Calculated defect formation energy and gap between filled and empty levels for point defects in crystals that contain zinc

In this example, VASP and PBEsol were used to calculate the defect formation energy and gap between filled and empty levels for 9 point defects in crystals that contain zinc, and the results are collected in the table below.

```
crystal     crystal structure                                                                       defect  defect formation energy (eV)  gap between filled and empty levels (eV)
Zn4Si3GeN8                 P1                                   Zn vacancy (site 1 of 4), cell of 31 atoms                         5.063                                     0.000
Zn3AlInO6                 R3m                                    O vacancy (site 3 of 6), cell of 32 atoms                         4.458                                     0.651
MgZnO2                  P-3m1                                   O vacancy (next to 6 Zn), cell of 47 atoms                         4.261                                     0.933
Zn5HgSe6                   Pm                                   Se vacancy (site 3 of 6), cell of 23 atoms                         3.709                                     0.770
Mg3Zn2CdO6                 Cm                                    O vacancy (site 6 of 6), cell of 23 atoms                         3.609                                     1.664
HfZnO3                    R32                                             O interstitial, cell of 41 atoms                         0.892                                     3.430
ZnCdSe2                   R3m  Cd-on-Zn antisite, +2% biaxial strain in the (0001) plane, cell of 28 atoms                         0.022                                     0.649
ZnO                  P4_2/mnm     Li interstitial, +3% biaxial strain in the (001) plane, cell of 33 atoms                        -0.755                                     0.000
Zn3CdO4                  P3m1                                          Zn-on-Cd antisite, cell of 32 atoms                        -1.191                                     0.245
```

The highest defect formation energy belongs to the Zn vacancy in Zn4Si3GeN8, at 5.063 eV. At the other end sits the Zn-on-Cd antisite in Zn3CdO4, whose defect formation energy of -1.191 eV is the lowest in the table. Comparing defect formation energy and gap between filled and empty levels in this table, no clear relation between the two appears. On average, the defect formation energy is 0.813 eV for the 3 crystals that contain cadmium and 2.938 eV for the remaining ones.